**A table of band gap, electron affinity and ionisation energy for single layers**

We calculated the band gap, electron affinity and ionisation energy of 9 single layers with PBE0@PBE, using GPAW 26.7.0, and collected the results in the table below. The structures come from an earlier relaxation with LDA.

| crystal | band gap (eV) | electron affinity (eV) | ionisation energy (eV) |
|---|---|---|---|
| Bi2Se3 | 2.365 | 3.88 | 6.25 |
| Sb2Se3 | 1.873 | 3.83 | 5.70 |
| As2Se3 | 1.880 | 3.81 | 5.69 |
| In2Se3 | 2.742 | 3.48 | 6.22 |
| InTe | 2.532 | 3.08 | 5.62 |
| InS | 3.466 | 3.05 | 6.52 |
| InSe | 3.116 | 3.01 | 6.13 |
| MgSn2O3 | 3.891 | 2.04 | 5.93 |
| MgPb2O3 | 4.427 | 1.36 | 5.79 |

Of all entries, MgPb2O3 has the largest band gap (4.427 eV) and Sb2Se3 the smallest band gap (1.873 eV). Crystals with a larger band gap tend to have a smaller electron affinity. Compare Bi2Se3 and Sb2Se3. The band gap is 2.365 eV for Bi2Se3 and 1.873 eV for Sb2Se3, so Bi2Se3 has the larger band gap. Still, its electron affinity of 3.88 eV is larger than the 3.83 eV of Sb2Se3.